### Formation energy, elastic constant C44 and minimum optical phonon frequency across crystals that contain copper

This entry covers 9 crystals that contain copper. Their formation energy, elastic constant C44 and minimum optical phonon frequency come from AM05 calculations run in SIESTA 5.4.2.

| crystal | structure | formation energy (eV/atom) | C44 (GPa) | min. optical phonon at Γ (cm⁻¹) |
|---|---|---|---|---|
| Cu3Ag | Cu3Au type | 0.0946 | 98.20 | 151 |
| InCu2Sb | P-6m2 | 0.0681 | 49.05 | 113 |
| ZnAl4Cu | I422 | -0.0447 | 46.70 | 126 |
| GaCuBTe4 | I-4 | 0.0458 | 24.63 | 65 |
| Cu2PbS2 | I4/mmm | -0.2467 | 22.49 | 28 |
| SrCu2S2 | I4/mmm | -0.9551 | 21.59 | 90 |
| CdCuS2 | P3m1 | -0.2492 | 11.07 | 52 |
| Rb3K3Cu2O2 | P-4m2 | -0.3446 | 9.97 | 33 |
| Cu3AgO2 | R-3m | -0.2586 | 2.73 | 84 |

Of all the crystals listed, Cu3Ag comes out with the highest elastic constant C44 (98.20 GPa), while Cu3AgO2 has the lowest (2.73 GPa). As a rule, the elastic constant C44 and the formation energy go up together here, though not in every case. SrCu2S2 does not fit this tendency. Its elastic constant C44 is higher than that of Cu3AgO2 (21.59 GPa against 2.73 GPa), yet its formation energy is lower (-0.9551 eV/atom against -0.2586 eV/atom).